Band gaps of crystals of space group Cm

Values of band gaps for 6 crystals of space group Cm are given below. They were calculated with GPAW 26.7.0 at the WC level. Structures were taken from an earlier relaxation with PBE. The atomic mass column is taken from the formula. It was not calculated.

```
crystal   band gap (eV)  mean atomic mass (u)
ScIn3O6            1.49                    49
MgZn3O4            1.17                    36
Al2GaAs3           1.00                    58
Zn6Te5S            0.67                    89
Cd6Te5S            0.34                   112
Hg6Te5S            0.00                   156
```

For ScIn3O6 the band gap is 1.49 eV, the largest value here. For Hg6Te5S it is 0.00 eV, the smallest value. In most cases, the crystal with the higher mean atomic mass has the smaller band gap. An exception: ScIn3O6 has a higher mean atomic mass than MgZn3O4 (49 u against 36 u), yet its band gap of 1.49 eV is larger than the 1.17 eV of MgZn3O4. Consider Zn6Te5S 0.67 eV, Cd6Te5S 0.34 eV, Hg6Te5S 0.00 eV. Only one element differs, moving down a group, and the band gap falls throughout. Averaged over the 3 crystals that contain sulfur, the band gap is 0.34 eV. Over the remaining crystals it is 1.22 eV.